18 point defects in crystals that contain nitrogen, maximum shift of a host atom, outward shift of the neighbours and maximum gap near the Fermi level. All values calculated with LDA in VASP 6.6.1.

\begin{tabular}{lrrrrr}
\hline
crystal & crystal structure & defect & max. shift of a host atom (Å) & mean outward shift of neighbours (Å) & max. gap near the Fermi level (eV) \\
\hline
Si9Ge3N16 & P1 & Si vacancy (site 8 of 9), cell of 27 atoms & 1.090 & 0.48 & 2.114 \\
Si5GeN8 & Pm & Si vacancy (site 3 of 5), cell of 27 atoms & 0.817 & 0.37 & 3.513 \\
Si3Ge3N8 & Pm & Si-on-N antisite (site 8 of 8), cell of 28 atoms & 0.373 & 0.17 & 2.225 \\
MgGeN2 & Pna2\_1 & Mg vacancy, cell of 31 atoms & 0.249 & 0.17 & 2.545 \\
AlGaB2N4 & P3m1 & Al-on-B antisite (4-fold site), cell of 32 atoms & 0.172 & 0.16 & 3.370 \\
AlGaIn2N4 & Pm & In-on-Ga antisite, cell of 32 atoms & 0.171 & 0.16 & 0.990 \\
YSc2AlN4 & R3m & Al vacancy, cell of 31 atoms & 0.148 & 0.13 & 0.351 \\
Si3N4 & I-43d & Si vacancy, cell of 27 atoms & 0.163 & 0.13 & 3.478 \\
Sc7AlN8 & Cmmm & Sc vacancy (site 2 of 3), cell of 31 atoms & 0.195 & 0.13 & 0.258 \\
ScAlInN3 & P3m1 & In vacancy, cell of 23 atoms & 0.112 & 0.09 & 1.698 \\
Al3InN4 & Pm-3m & In vacancy, cell of 31 atoms & 0.101 & -0.01 & 2.321 \\
Mg2SiGeN4 & Pc & N vacancy (site 4 of 4), cell of 31 atoms & 0.126 & -0.05 & 1.991 \\
Ga7InN8 & P3m1 & N vacancy (site 3 of 8), cell of 47 atoms & 0.117 & -0.06 & 0.984 \\
InN & wurtzite & N vacancy, cell of 35 atoms & 0.076 & -0.06 & 0.890 \\
YScAlN3 & P3m1 & Al-on-Sc antisite, cell of 24 atoms & 0.098 & -0.06 & 0.374 \\
Al7GaN8 & Cm & N vacancy (site 2 of 8), cell of 31 atoms & 0.130 & -0.06 & 1.995 \\
YAl2In2N5 & R3m & Al-on-In antisite (site 2 of 2), cell of 40 atoms & 0.138 & -0.13 & 1.141 \\
TiSiN2O & P2\_1 & Si-on-Ti antisite, cell of 30 atoms & 0.239 & -0.15 & 2.398 \\
\hline
\end{tabular}

- Maximum shift of a host atom: maximum 1.090 Å (the Si vacancy in Si9Ge3N16), minimum 0.076 Å (the N vacancy in InN).
- Crystals with a larger maximum shift of a host atom mostly have a larger outward shift of the neighbours as well.
- The tendency does not hold for the Si-on-Ti antisite in TiSiN2O and the In vacancy in ScAlInN3. Although the maximum shift of a host atom of the Si-on-Ti antisite in TiSiN2O (0.239 Å) is larger than that of the In vacancy in ScAlInN3 (0.112 Å), its outward shift of the neighbours (-0.15 Å) is smaller than that of the In vacancy in ScAlInN3 (0.09 Å).
- The 5 crystals that contain germanium have a mean maximum shift of a host atom of 0.531 Å, the others one of 0.143 Å.